## Crystals of space group I-42m: minimum optical phonon frequency, lattice parameter a and band gap

This table holds 8 crystals of space group I-42m. The minimum optical phonon frequency, lattice parameter a and band gap shown for each were calculated with HISS in the unnamed code.

```
crystal     min. optical phonon at Γ (cm⁻¹)   a (Å)  band gap (eV)
ZnAl2Se4                              94.82  5.4309           3.62
Mg2AlAgSe4                            52.60  5.9874           3.35
Zn2AlAuTe4                            40.19  6.1725           2.09
Zn2AlAgTe4                            47.85  6.2236           2.42
Mg2GaAgTe4                            43.49  6.4208           2.57
NaZn2AlTe4                            45.60  6.4247           2.49
AlGaIn2Se4                           −46.20  8.1201           0.34
AlGaIn2Te4                           −31.48  8.5346           0.34
```

I see a tendency for minimum optical phonon frequency and lattice parameter a to move in opposite directions, with some exceptions. Among the exceptions I count NaZn2AlTe4 and Zn2AlAuTe4. Here the crystal with the higher minimum optical phonon frequency, NaZn2AlTe4 (45.60 cm⁻¹ against 40.19 cm⁻¹), has the larger lattice parameter a (6.4247 Å against 6.1725 Å). Negative numbers in the phonon table are how imaginary frequencies are written, and an imaginary frequency tells us that the structure is not stable in this form.